## Calculation results for crystals of space group Cm, band gaps

This table holds calculated band gaps for 7 crystals of space group Cm. The method was mBJ+SOC, run in VASP. All structures had first been relaxed with r2SCAN. The column of mean atomic mass is not output of the calculations. It is taken from the formula.

```
crystal    mean atomic mass (u)  band gap (eV)
YAl4Ga3N8                  32.4           3.51
ScGaIn4N6                  54.8           1.93
YGaIn4N6                   58.5           1.73
AlGaIn4N6                  53.3           1.68
GaIn4BN6                   52.0           1.56
Ge2Sb2S5                   61.0           0.64
Ge2Sb2Te5                 114.1           0.00
```

In most pairs of crystals, the one with the higher mean atomic mass has the smaller band gap. Check ScGaIn4N6 and GaIn4BN6 for yourself. ScGaIn4N6 has the higher mean atomic mass (54.8 u, against 52.0 u for GaIn4BN6), yet its band gap (1.93 eV) is larger than that of GaIn4BN6 (1.56 eV).